**Calculated values of elastic constant C13, bulk modulus and elastic constant C44 for crystals of three elements**

The table lists the elastic constant C13, bulk modulus and elastic constant C44 of 14 crystals of three elements, which we calculate with SevenNet-l3i5 in SevenNet 0.13.0.

```
crystal	structure	C13 (GPa)	bulk modulus (GPa)	C44 (GPa)
NbNi2Rh	P4/mmm	192.6	229.04	84.29
TiNbCo6	P-6m2	163.0	212.33	49.26
FeCoSi4	R-3m	153.2	174.66	26.72
HfTiO2	P-6	150.8	218.00	120.91
ScGaN2	P4/mmm	141.6	208.08	127.67
Lu3AlO6	R-3	120.3	165.26	70.81
NiPdGe	P6_3/mmc	119.3	157.94	30.10
Mn3Fe3Sn2	P-6m2	113.2	161.84	51.25
MoSiGe	I4mm	104.9	201.38	100.26
ZnBi2O6	P4_2/mnm	87.1	112.46	42.76
BaZn4Si3	P4/mmm	47.9	57.80	28.60
MgZnSe2	P3m1	32.0	48.58	14.62
In7As3P4	R3m	30.8	53.12	24.74
KCuAs	P6_3/mmc	12.7	31.99	11.03
```

Sorting the rows by bulk modulus shows that the elastic constant C13 mostly grows along with it, so a higher bulk modulus tends to mean a higher elastic constant C13. ScGaN2 and FeCoSi4 go against this tendency: ScGaN2 has the higher bulk modulus (208.08 GPa against 174.66 GPa), yet its elastic constant C13 is lower, 141.6 GPa against 153.2 GPa. For the remaining crystals the mean elastic constant C13 is 118.4 GPa, while for the 3 that contain zinc it is 55.7 GPa.